# Band gap and mean nearest-neighbour distance of sheets that contain tin from calculation

We calculate the band gap and mean nearest-neighbour distance of 17 sheets that contain tin with PBEsol, using SIESTA, and collect the results in the table below.

| crystal | band gap (eV) | mean nearest-neighbour distance (Å) |
|---|---|---|
| SrSnI2F2 | 2.259 | 2.78 |
| HfSnSe4 | 0.000 | 2.69 |
| VSn2Se5S | 0.000 | 2.51 |
| SnPbBr4 | 2.242 | 3.00 |
| HfSnSe2S2 | 0.000 | 2.59 |
| GeSnTe4 | 0.000 | 2.87 |
| GeSnBi4Se8 | 0.000 | 2.84 |
| NbSnSe4 | 0.000 | 2.63 |
| HfSnTe2Se2 | 0.000 | 2.75 |
| TiSnSe4 | 0.000 | 2.60 |
| TaSn2Se5S | 0.000 | 2.58 |
| SnPb3Se2S2 | 1.361 | 2.74 |
| Sn2Se3S | 0.791 | 2.67 |
| ZrSnBi2Br2 | 0.000 | 2.89 |
| Ge2Sn2P2IBr | 0.964 | 2.62 |
| CdSn3O4 | 1.810 | 2.19 |
| ZrSnSe4 | 0.000 | 2.71 |

In this table the mean nearest-neighbour distance does not follow the band gap in any clear way. Of all entries, SnPbBr4 shows the largest mean nearest-neighbour distance (3.00 Å) and CdSn3O4 the smallest (2.19 Å).